The entries of the following table give the change in volume per atom, density of states near the Fermi level and distance to the site's neighbours of 11 point defects in crystals that contain selenium, as computed with PBE+D3(BJ) in VASP 6.6.1.

| crystal | crystal structure | defect | change in volume (%) | DOS within 0.4 eV of the Fermi level (states/eV per atom) | mean distance to neighbours (Å) |
|---|---|---|---|---|---|
| VSeS | P6_3mc | As-doped, cell of 24 atoms | −0.1 | 0.7 | 2.49 |
| TiMoSe4 | P-6m2 | Sc-doped, cell of 24 atoms | 2.5 | 0.6 | 2.63 |
| HfTaSe4 | P-6m2 | Br-doped, cell of 24 atoms | 0.3 | 0.5 | 2.77 |
| TaWSe2S2 | P3m1 | 12.5% As, −2.4% biaxial strain in the (0001) plane | −0.7 | 0.5 | 2.54 |
| TiMoSe2S2 | P-6m2 | Br-doped, cell of 24 atoms | 2.5 | 0.4 | 2.64 |
| TaWSe4 | P-6m2 | Cl-doped, +0.5% biaxial strain in the (0001) plane, cell of 24 atoms | −1.4 | 0.4 | 2.49 |
| TaMoSe4 | P-6m2 | Nb-doped, cell of 24 atoms | −0.1 | 0.4 | 2.59 |
| Pt4Te3Se5 | P3m1 | 20% Bi | 3.2 | 0.3 | 2.74 |
| TiPtSnSe6 | P3m1 | Cl-doped, cell of 36 atoms | 0.6 | 0.3 | 2.76 |
| TiSnSe2S2 | P3m1 | Ga-doped, cell of 24 atoms | −4.2 | 0.3 | 2.48 |
| Hf5Te4Se6 | P3m1 | 6.67% In | 1.2 | 0.2 | 2.96 |

At 2.96 Å, the distance to the site's neighbours of Hf5Te4Se6 with 6.67% In is largest among these crystals, and at 2.48 Å, that of Ga-doped TiSnSe2S2 is smallest. Sorting the crystals by distance to the site's neighbours reveals a general tendency for the change in volume per atom to be larger where the distance to the site's neighbours is larger.

Comparing Br-doped HfTaSe4 with Sc-doped TiMoSe4 shows a departure from the tendency: Br-doped HfTaSe4 has the larger distance to the site's neighbours (2.77 Å versus 2.63 Å) but the smaller change in volume per atom (0.3 % versus 2.5 %). As-doped VSeS and Ga-doped TiSnSe2S2 have almost the same distance to the site's neighbours, 2.49 Å and 2.48 Å, yet their values of the change in volume per atom differ clearly, at −0.1 % and −4.2 %. Averaged over the 4 crystals that contain sulfur, the distance to the site's neighbours is 2.54 Å, compared with 2.71 Å for the others.